### Table of substitution energy and maximum gap near the Fermi level for point defects in crystals that contain cadmium

The table lists the substitution energy and maximum gap near the Fermi level of 13 point defects in crystals that contain cadmium, calculated with r2SCAN in GPAW.

```
crystal	crystal structure	defect	substitution energy (eV)	max. gap near the Fermi level (eV)
Cd2HgF6	P-3m1	In-doped, cell of 36 atoms	-0.76	2.4
MgZn2CdS4	P3m1	In-doped, cell of 32 atoms	1.32	2.0
Mg2BeCd2Te5	R3m	As-doped, cell of 30 atoms	1.82	1.9
Mg2Cd3Te5	R3m	Li-doped, cell of 30 atoms	1.17	1.7
CdS	wurtzite	In-doped, cell of 36 atoms	1.00	1.5
ZnCdSeS	P3m1	Te-doped, cell of 36 atoms	0.53	1.2
CdSe	wurtzite	Lu-doped, cell of 36 atoms	-1.45	1.2
CdTe	zinc blende	Hg-doped, cell of 32 atoms	0.69	1.0
ZnCd5Se3S3	P3m1	Sb-doped, cell of 36 atoms	2.75	0.9
ZnCd3Se4	P-43m	Au-doped, cell of 32 atoms	2.59	0.8
CdHgS2	P-4m2	Zn-doped, cell of 32 atoms	-0.29	0.7
Cr2CdSe4	spinel	Ti-doped, cell of 28 atoms	-0.98	0.4
ZnCdO2	R3m	Cl-doped, cell of 28 atoms	1.30	0.4
```

At 2.75 eV, the substitution energy of Sb-doped ZnCd5Se3S3 is the highest in the table. At -1.45 eV, that of Lu-doped CdSe is the lowest. The maximum gap near the Fermi level does not follow the substitution energy in any clear way here. The substitution energy hardly differs between In-doped MgZn2CdS4 (1.32 eV) and Cl-doped ZnCdO2 (1.30 eV), while the maximum gap near the Fermi level does (2.0 eV against 0.4 eV). The energies given are for neutral defects whose atoms come from or go to the pure elements.